### Minimum direct gaps for crystals of four elements

We calculated minimum direct gaps for 12 crystals of four elements. The method was MN12-SX. The program was VASP 6.6.1. The results are listed below. The structures used here come from an earlier relaxation with r2SCAN. The mean atomic mass follows directly from the formula of each crystal.

| crystal | structure | minimum direct gap (eV) | mean atomic mass (u) |
|---|---|---|---|
| Sc2AlInN4 | P4mm | 1.77 | 36.0 |
| YSc2InN4 | P4mm | 1.54 | 43.7 |
| Sc2GaIn2N5 | R-3m | 2.38 | 45.9 |
| Al2Ga2InP5 | Imm2 | 2.06 | 46.3 |
| YSc2In2N5 | R3m | 2.72 | 47.8 |
| YSc2In2N5 | R-3m | 2.26 | 47.8 |
| Zr2HfSiC4 | P3m1 | 2.15 | 54.6 |
| YCu3Au2O6 | C2/m | 1.68 | 64.1 |
| YCu3Bi2O6 | C2/m | 2.88 | 66.1 |
| Al2Ga2InAs5 | Imm2 | 1.37 | 68.3 |
| Ba2LaTaO6 | C2/m | 5.27 | 69.1 |
| Cd2HgSeS2 | Imm2 | 1.08 | 94.8 |

In this table, minimum direct gap and mean atomic mass show no clear relation. The mean minimum direct gap is 3.28 eV for the 3 crystals that contain oxygen. For the remaining crystals it is 1.93 eV. The minimum direct gap ranges from 1.08 eV for Cd2HgSeS2 to 5.27 eV for Ba2LaTaO6. The data do not establish that all of these crystals can be made. A number of them have only been calculated.